### Crystals of four elements and their calculated density of states near the Fermi level and formation energy

For 11 crystals of four elements the table gives density of states near the Fermi level and formation energy. The numbers were calculated with r2SCAN+D3(BJ), run in GPAW. Unlike the other columns, the mean atomic mass is fixed by the formula rather than calculated.

<table>
<tr><th>crystal</th><th>structure</th><th>mean atomic mass (u)</th><th>DOS within 0.2 eV of the Fermi level (states/eV per atom)</th><th>formation energy (eV/atom)</th></tr>
<tr><td>NbTlTe2Se2</td><td>P-6m2</td><td>118</td><td>1.09</td><td>−0.166</td></tr>
<tr><td>NbGaTe2Se2</td><td>P-6m2</td><td>96</td><td>1.09</td><td>−0.321</td></tr>
<tr><td>NbPtTe2Se2</td><td>Pm</td><td>117</td><td>0.58</td><td>−0.487</td></tr>
<tr><td>VPt2Te3Se3</td><td>P3m1</td><td>118</td><td>0.40</td><td>−0.490</td></tr>
<tr><td>NbPt2Te3Se3</td><td>P3m1</td><td>123</td><td>0.44</td><td>−0.493</td></tr>
<tr><td>TiWTe2Se2</td><td>P-6m2</td><td>107</td><td>0.28</td><td>−0.579</td></tr>
<tr><td>TiSnSe2S2</td><td>Cm</td><td>65</td><td>0.19</td><td>−0.913</td></tr>
<tr><td>NbMo2Se3S3</td><td>P3m1</td><td>69</td><td>0.28</td><td>−0.976</td></tr>
<tr><td>TiTaSnS6</td><td>R3</td><td>60</td><td>0.20</td><td>−1.109</td></tr>
<tr><td>Hf2TiTe2Se4</td><td>P3m1</td><td>108</td><td>0.26</td><td>−1.250</td></tr>
<tr><td>ZrHf2Te2Se4</td><td>P3m1</td><td>113</td><td>0.17</td><td>−1.370</td></tr>
</table>

As the density of states near the Fermi level goes up, the formation energy mostly goes up with it. Take Hf2TiTe2Se4 and TiSnSe2S2: the density of states near the Fermi level is higher for Hf2TiTe2Se4 (0.26 states/eV per atom against 0.19 states/eV per atom), but the formation energy is lower (−1.250 eV/atom against −0.913 eV/atom). For the 5 crystals that contain niobium, the mean formation energy comes to −0.489 eV/atom. The others average −0.952 eV/atom. Whether all of these crystals can be made is not something these calculations show. Some exist only on paper so far.